Table of volume per atom and minimum direct gap: crystals of space group Cm that contain selenium

Listed here are the volume per atom and minimum direct gap of 9 crystals of space group Cm that contain selenium, as obtained from optB88-vdW calculations run in SIESTA. Unlike the other columns, the mean atomic mass is taken from the formula, not from the calculations.

\begin{tabular}{lrrr}
\hline
crystal & volume per atom (Å³) & mean atomic mass (u) & minimum direct gap (eV) \\
\hline
GaBiTeSe2 & 31.34 & 112.85 & 0.656 \\
GeBiSbSe4 & 27.72 & 102.75 & 0.370 \\
Cd6Se5S & 29.32 & 91.78 & 0.536 \\
Ga2TeSe & 28.80 & 86.50 & 0.364 \\
Na2HgSnSe3S & 28.03 & 79.28 & 0.507 \\
Ge7SnSe8 & 26.18 & 78.68 & 1.030 \\
Li2HgSnSe3S & 26.16 & 75.27 & 0.838 \\
Zn6Se5S & 23.43 & 68.27 & 1.238 \\
Al2TeSe & 29.05 & 65.13 & 1.248 \\
\hline
\end{tabular}

The minimum direct gap ranges from 0.364 eV for Ga2TeSe to 1.248 eV for Al2TeSe. On the whole, a higher mean atomic mass goes together with a smaller minimum direct gap in this table. The tendency does not hold for GaBiTeSe2 and Ga2TeSe. With 112.85 u against 86.50 u, GaBiTeSe2 has the higher mean atomic mass, but with 0.656 eV against 0.364 eV, its minimum direct gap is larger. The mean atomic mass hardly differs between Na2HgSnSe3S (79.28 u) and Ge7SnSe8 (78.68 u), while the minimum direct gap does: 0.507 eV for Na2HgSnSe3S, 1.030 eV for Ge7SnSe8.